Maximum zone-centre phonon frequency without LO shift, minimum optical phonon frequency and formation energy of crystals that contain silicon

The table below lists the maximum zone-centre phonon frequency without LO shift, minimum optical phonon frequency and formation energy of 11 crystals that contain silicon, calculated with PBEsol in VASP. The mean atomic mass is listed for reference and follows from the formula, not from any calculation.

| crystal | structure | max. phonon at Γ, no LO shift (cm⁻¹) | mean atomic mass (u) | min. optical phonon at Γ (cm⁻¹) | formation energy (eV/atom) |
|---|---|---|---|---|---|
| LiSi2N3 | Cmc2_1 | 1060 | 18 | 252.3 | -1.29 |
| SiO2 | P4_2/mnm | 926 | 20 | 216.7 | -2.82 |
| Lu2CdSiO6 | R-3 | 725 | 59 | 105.3 | -2.80 |
| ZnCu2SiSeS3 | Cm | 484 | 49 | 74.8 | -0.53 |
| Si7Sn | P3m1 | 483 | 39 | 56.8 | 0.09 |
| ScIrSi3 | I4mm | 461 | 64 | 95.7 | -0.68 |
| NbWSi4 | Cmmm | 400 | 65 | 164.6 | -0.51 |
| Mn3Si | Cu3Au type | 376 | 48 | 232.0 | -0.26 |
| ZnSiSb2 | R3m | 363 | 84 | 41.5 | 0.13 |
| CoNiSiGe | Pmm2 | 359 | 55 | 147.3 | -0.37 |
| NiAuSi4 | P4/mmm | 350 | 61 | 50.8 | -0.11 |

In most cases, the crystal with the higher maximum zone-centre phonon frequency without LO shift has the lower formation energy. An example that does not fit is Si7Sn, whose maximum zone-centre phonon frequency without LO shift (483 cm⁻¹) is higher than that of CoNiSiGe (359 cm⁻¹), although its formation energy (0.09 eV/atom) is higher than that of CoNiSiGe (-0.37 eV/atom). The highest formation energy belongs to ZnSiSb2, at 0.13 eV/atom. The lowest belongs to SiO2, at -2.82 eV/atom.